### Calculated band gaps of crystals that contain oxygen

Calculations with rev-vdW-DF2, run in VASP 6.6.1, provide the band gaps of the 11 crystals that contain oxygen below. A separate method, r2SCAN, supplies the relaxed crystal structures used here. The mean atomic mass does not come from the calculations. It follows from the formula.

```
crystal	structure	band gap (eV)	mean atomic mass (u)
CaWO4	I4_1/a	4.1	47.99
CaMoO4	I4_1/a	3.4	33.34
Ba3Ti2SnO9	Cmmm	2.3	51.36
Ta2O5	I4/mmm	1.7	63.13
BaAuO2	C2/m	1.2	91.57
Nb2O5	I4/mmm	1.0	37.97
Ba2Ti2S5O	I4/mmm	0.0	54.67
IrO2	rutile	0.0	74.74
NiO	P4_2/mmc	0.0	37.35
NiCuO2	I4_122	0.0	38.56
NiCu3O4	Fmmm	0.0	39.17
```

Averaged over the 3 crystals that contain nickel, the band gap is 0.0 eV. The remaining crystals average 1.7 eV. Knowing the mean atomic mass of a crystal here says little about its band gap.